**Calculated density and volume per atom for crystals that contain arsenic**

For 17 crystals that contain arsenic, the density and volume per atom below were calculated with PBEsol in VASP. Mean atomic masses are taken from the formula and were not calculated.

| crystal | structure | mean atomic mass (u) | density (g/cm³) | volume per atom (Å³) |
|---|---|---|---|---|
| In5Sb4As | R3m | 113.61 | 5.66 | 33.4 |
| In3SbAs2 | Cmc2_1 | 102.68 | 5.64 | 30.2 |
| RuSnAs2 | R3m | 92.41 | 6.47 | 23.7 |
| AlGa2In3Sb3As3 | P31m | 91.74 | 5.34 | 28.5 |
| In4As2PN | R3m | 81.76 | 5.63 | 24.1 |
| Ga2Sb2As3P | Cm | 79.84 | 5.61 | 23.6 |
| Ga4Sb2AsP | P-42m | 78.54 | 5.26 | 24.8 |
| GaIn3As2P2 | P3m1 | 78.25 | 5.11 | 25.4 |
| CoAs | NiAs type | 66.93 | 8.41 | 13.2 |
| Ca4BiAsO | Cmcm | 65.74 | 4.53 | 24.1 |
| Al6GaSb2As5 | R3m | 60.70 | 4.09 | 24.6 |
| ZnAsS | Pnma | 57.45 | 4.36 | 21.9 |
| PbSbAsO6 | P-31c | 55.54 | 6.72 | 13.7 |
| FeAsCl | Pmn2_1 | 55.41 | 5.86 | 15.7 |
| CdAgAsO4 | Cmcm | 51.31 | 6.36 | 13.4 |
| LiCoAs | P4/nmm | 46.93 | 5.66 | 13.8 |
| CuAs2O4 | P4_2/mbc | 39.63 | 4.43 | 14.8 |

The largest volume per atom belongs to In5Sb4As, the smallest to CoAs. Crystals with a higher mean atomic mass mostly have a larger volume per atom. One exception: RuSnAs2 has a higher mean atomic mass than GaIn3As2P2 (92.41 u against 78.25 u), while its volume per atom is smaller (23.7 Å³ against 25.4 Å³). The volume per atom of CoAs is 13.2 Å³, that of Ca4BiAsO 24.1 Å³, although their mean atomic mass is nearly the same (66.93 u against 65.74 u). Mean volume per atom: 28.3 Å³ for the 5 crystals that contain indium, 18.9 Å³ for the rest.